This table holds effective electron mass and minimum direct gap of 10 crystals of space group P3m1, each computed with WC using SIESTA. Structures were relaxed beforehand with r2SCAN.

```
crystal	electron mass (mₑ)	minimum direct gap (eV)
Al2In4As5P	0.03	0.33
Zn4TeSe3	0.09	0.58
Zn6Te3Se2S	0.10	0.56
Zn3HgS4	0.13	0.82
Mg4TeSe3	0.19	1.68
ScInN2	0.20	0.96
Sc2BN3	0.29	2.19
Y3Sc2InN6	0.30	1.06
Al3Ga3AsP5	0.30	1.42
HfSiC2	0.68	1.15
```

The minimum direct gap and the effective electron mass tend to rise together, with some exceptions. Not every pair follows this. For Mg4TeSe3 the minimum direct gap is 1.68 eV, for Y3Sc2InN6 it is 1.06 eV, yet the effective electron mass of Mg4TeSe3, at 0.19 mₑ, is smaller than the 0.30 mₑ of Y3Sc2InN6. A further exception: Sc2BN3 has the larger minimum direct gap (2.19 eV against 1.15 eV), yet its effective electron mass is smaller than that of HfSiC2 (0.29 mₑ against 0.68 mₑ). Of the entries, 3 contain zinc. Their effective electron mass averages 0.11 mₑ, that of the others 0.28 mₑ. The effective electron mass spans 0.03 mₑ (Al2In4As5P) to 0.68 mₑ (HfSiC2).

Calculations like these leave open whether each crystal can be made. A few have never existed outside of paper.